**Results for crystals of space group I4_1/amd that contain oxygen: maximum atomic spin moments**

We calculate maximum atomic spin moments for 7 crystals of space group I4_1/amd that contain oxygen with PBE, running GPAW, and list the results below. The mean atomic mass is not a calculated result. It follows directly from the formula.

```
crystal	mean atomic mass (u)	max. spin moment of an atom (μB)
CaMnO2	32	4.32
VO2	28	1.06
Cu2SiO4	31	0.60
Cu2GeO4	38	0.52
Mn3O4	33	4.26
Cr2CuO4	33	2.38
V2AlO4	28	1.90
```

Comparing the maximum atomic spin moment with the mean atomic mass across the table reveals no clear pattern. We split the table: 3 crystals contain copper and average 1.17 μB for the maximum atomic spin moment, the remaining ones 2.88 μB.